Below are 6 crystals that contain lead with their maximum zone-centre phonon frequency without LO shift, band gap, elastic constant C44 and Young's modulus, all computed with BEEF-vdW using VASP 6.6.1.

```
crystal    structure  max. phonon at Γ, no LO shift (cm⁻¹)  band gap (eV)  C44 (GPa)  Young's modulus (GPa)
NbAlPb2O6      Fm-3m                                   768           2.67      108.0                    222
Sr2PbO4       I4/mmm                                   582           1.18       46.6                    123
FeCo2Pb      Heusler                                   189           0.00       58.0                    114
Fe2CoPb        F-43m                                   205           0.00       65.1                    103
MgSnPbS3        P3m1                                   274           0.44       38.3                     76
MgSnPbTe3       P3m1                                   189           0.27       26.6                     53
```

The Young's modulus is highest for NbAlPb2O6 (222 GPa) and lowest for MgSnPbTe3 (53 GPa). Crystals with a higher Young's modulus tend to have a higher elastic constant C44. Not every pair fits. Although the Young's modulus of Sr2PbO4 is higher than that of Fe2CoPb (123 GPa, 103 GPa), its elastic constant C44, 46.6 GPa, is lower than the 65.1 GPa of Fe2CoPb.